### Electron affinity, ionisation energy and minimum direct gap across films with (10-10) faces

Calculated electron affinity, ionisation energy and minimum direct gap for 6 films with (10-10) faces. Method: HSE06. Code: VASP 6.6.1. Relaxation was done separately, with LDA.

| crystal | crystal structure | film | electron affinity (eV) | ionisation energy (eV) | minimum direct gap (eV) |
|---|---|---|---|---|---|
| InSb(10-10) | wurtzite | 15.7 Å | 3.71 | 4.8 | 1.1 |
| InN(10-10) | wurtzite | 6.1 Å | 4.25 | 5.6 | 1.4 |
| Al5InSb6(10-10) | P31m | 6.5 Å | 4.37 | 5.5 | 1.5 |
| AlAs(10-10) | wurtzite | 13.8 Å | 3.63 | 5.8 | 2.4 |
| GeS2(10-10) | P3_221 | 11.5 Å | 3.83 | 6.9 | 3.1 |
| ZnS(10-10) | wurtzite | 9.7 Å | 2.89 | 6.5 | 3.7 |

ZnS(10-10) has the largest minimum direct gap in the table, 3.7 eV. InSb(10-10) has the smallest, 1.1 eV. Sorting by ionisation energy roughly sorts by minimum direct gap too. A higher ionisation energy mostly goes with a larger minimum direct gap.

One case that does not fit: InN(10-10) against Al5InSb6(10-10). The ionisation energy of InN(10-10) is higher (5.6 eV against 5.5 eV). Its minimum direct gap is smaller (1.4 eV against 1.5 eV). Of these crystals, 3 contain indium. Their minimum direct gaps average 1.3 eV, against 3.1 eV for the others.